SevenNet-0 calculations with SevenNet were performed for 18 crystals that contain indium, and the resulting minimum optical phonon frequency and volume per atom are given in the table.

```
crystal             structure  min. optical phonon at Γ (cm⁻¹)  volume per atom (Å³)
YSc3In2B3N9              P31m                           −313.7                11.278
In5BN6                   P3m1                           −266.7                14.566
BaInF3       cubic perovskite                           −235.8                22.332
InCuO                    Pma2                            −43.9                17.399
Cs2InCuBr6              Fm-3m                            −38.7                32.707
LiIn3Co6Sb3             P-6m2                            −33.1                16.049
ErNbInC                P6_3mc                             32.6                18.341
InSb                 wurtzite                             37.4                36.554
In6Sb2AsP3                 Cm                             45.6                30.175
In2Ni3Bi2                C2/m                             45.7                19.588
AlInSbAs                   Pm                             46.1                29.630
In2PN                    P3m1                             56.5                20.928
In2Ni3Pd                 I4mm                             58.4                15.698
Sc2Al3In2N7               R3m                             64.0                10.623
Ga2InAs3                 Imm2                             64.1                25.641
InCuAgRh                 Pmmm                             88.3                16.225
ScGa2InO6               P-3m1                             91.2                11.663
Sc2InN3                I4/mmm                            139.4                11.962
```

A clear connection between volume per atom and minimum optical phonon frequency cannot be established from these data. When the crystals are divided according to whether they contain scandium, mean volumes per atom of 11.381 Å³ (for the 4 that do) and 22.559 Å³ (for the others) are obtained. Among the crystals listed, InSb exhibits the largest volume per atom, at 36.554 Å³, while Sc2Al3In2N7 exhibits the smallest, at 10.623 Å³.

The occurrence of negative values among the tabulated phonon frequencies corresponds to imaginary modes, from which it is concluded that the structure is not stable in this form.